### Crystals of space group P-4c2: lattice parameters c

Below are 10 crystals of space group P-4c2. The lattice parameters c in the table come from PBEsol calculations run in VASP. The mean atomic mass is given by the composition, so it does not come out of the calculations.

```
crystal  mean atomic mass (u)  c (Å)
Co2Si3                  40.42   8.31
Ga3Co2                  65.41   8.34
Fe2Si3                  39.19   8.37
Ru2Si3                  57.28   8.85
Os2Si3                  92.94   8.88
Ru2Ge3                  84.01   9.23
Co2Sn3                  94.80   9.63
Ru2Sn3                 111.65   9.90
Co2Pb3                 147.89  10.08
Ru2Pb3                 164.75  10.27
```

The lattice parameter c ranges from 8.31 Å for Co2Si3 up to 10.27 Å for Ru2Pb3. There is a tendency for the lattice parameter c to be larger where the mean atomic mass is higher. Compare Co2Si3 with Fe2Si3: at 40.42 u against 39.19 u, the mean atomic mass of Co2Si3 is higher, while its lattice parameter c of 8.31 Å is smaller than the 8.37 Å of Fe2Si3. Split the table into the 4 crystals that contain silicon and the others: the mean lattice parameter c is 8.60 Å for the first group and 9.57 Å for the second.